Listed: mean nearest-neighbour distance, bulk modulus and estimated Vickers hardness of 11 crystals of space group Cm, computed with MACE-MPA-0 in MACE.

```
crystal       mean nearest-neighbour distance (Å)  bulk modulus (GPa)  estimated Vickers hardness (GPa)
In6As5P                                      2.65                55.4                              3.29
AlIn5As6                                     2.59                55.2                              3.35
Si3Ge3SnC                                    2.15                62.1                              3.70
Ga2In4As5P                                   2.53                57.1                              3.75
Al2GaInSbAs3                                 2.52                58.8                              4.07
Ga2In4As3P3                                  2.53                61.6                              4.11
Al3GaInAs3P2                                 2.42                78.4                              5.29
Al5Ga3As7P                                   2.45                78.4                              5.40
Al2Ga3AsP4                                   2.39                85.3                              6.43
Si7Ge5                                       2.39                78.8                              6.70
Al6PN5                                       1.95               158.6                             12.65
```

Al6PN5 has the highest bulk modulus in the table, at 158.6 GPa. AlIn5As6 has the lowest, at 55.2 GPa. A higher bulk modulus mostly goes with a higher estimated Vickers hardness here. The trend is not followed by Si3Ge3SnC and Al2GaInSbAs3. The bulk modulus of Si3Ge3SnC is higher (62.1 GPa, against 58.8 GPa for Al2GaInSbAs3), while the estimated Vickers hardness of Si3Ge3SnC, at 3.70 GPa, is lower than the 4.07 GPa of Al2GaInSbAs3.